I calculated the electron affinity, ionisation energy and band gap of 12 films that contain copper with HSE06. The program used was VASP 6.6.1. The results are collected in the table. The atomic positions and cells were relaxed with PBEsol beforehand.

| crystal | crystal structure | film | electron affinity (eV) | ionisation energy (eV) | band gap (eV) |
|---|---|---|---|---|---|
| YCuO2(11-20) | R-3m | 7.0 Å | 1.538 | 4.83 | 3.29 |
| Li9CuO5(311) | – | 14 Å, Cu at the surface | 1.018 | 4.06 | 3.04 |
| YSc2Cu3O6(11-20) | – | 10 Å, Y at the surface | 1.137 | 3.91 | 2.77 |
| CuAgCl2(001) | – | 11 Å, Cu at the surface | 4.137 | 6.51 | 2.38 |
| Cu2O(111) | Pn-3m | 4.9 Å | 3.933 | 5.98 | 2.05 |
| In2CuPS2(100) | I-4m2 | 4.0 Å | 3.824 | 5.71 | 1.89 |
| Ga2Cu2Te3S(110) | – | 8 Å, S at the surface | 3.754 | 5.56 | 1.81 |
| CuInS2(110) | I-42d | 7.8 Å | 4.044 | 5.81 | 1.76 |
| InCuTe2(110) | I-42d | 8.7 Å | 3.707 | 5.25 | 1.54 |
| GaCuSe2(110) | I-42d | 5.9 Å | 4.560 | 6.00 | 1.44 |
| CdCu2GeSe4(100) | I-42m | 14.3 Å | 4.747 | 6.16 | 1.41 |
| Ga2InCuO4(11-20) | P-6m2 | 4.5 Å | 4.037 | 4.98 | 0.95 |

Most crystals with a higher ionisation energy also show a larger electron affinity. This does not have to hold for every pair. One exception can be seen when In2CuPS2(100) is compared with Ga2InCuO4(11-20). In2CuPS2(100) has the higher ionisation energy, 5.71 eV against 4.98 eV. But its electron affinity is smaller, 3.824 eV against 4.037 eV. The electron affinity ranges from 1.018 eV for Li9CuO5(311) to 4.747 eV for CdCu2GeSe4(100).